In the table that follows, each of 8 crystals of four elements is listed with its effective hole mass, formation energy, maximum zone-centre phonon frequency without LO shift and minimum direct gap, as calculated in the unnamed code with r2SCAN.

```
crystal       structure  hole mass (mₑ)  formation energy (eV/atom)  max. phonon at Γ, no LO shift (cm⁻¹)  minimum direct gap (eV)
HfTiPb2O6          I4mm            0.54                       -2.64                                   816                    3.087
LaTaPb2O6          I4/m            0.66                       -2.47                                   789                    2.288
Sc2AlIn2N5         C2/m            0.72                       -1.03                                   646                    2.043
Cu2B2SeS3            C2            0.51                       -0.39                                   643                    1.805
Al2Ga2InP5         Imm2            0.32                       -0.57                                   455                    1.742
Al2CuAsSe2        I-4m2            0.45                       -0.70                                   406                    1.148
Al3CuAs2Se2       P-4m2            0.50                       -0.68                                   404                    1.392
LiInSeS      I2_12_12_1            0.54                       -1.10                                   356                    2.404
```

There is a general tendency for the formation energy to be lower in crystals whose minimum direct gap is larger, even if not every pair follows it. Cu2B2SeS3 and Al2CuAsSe2 go against this tendency. Cu2B2SeS3 has the larger minimum direct gap (1.805 eV against 1.148 eV), yet its formation energy is higher: -0.39 eV/atom against -0.70 eV/atom.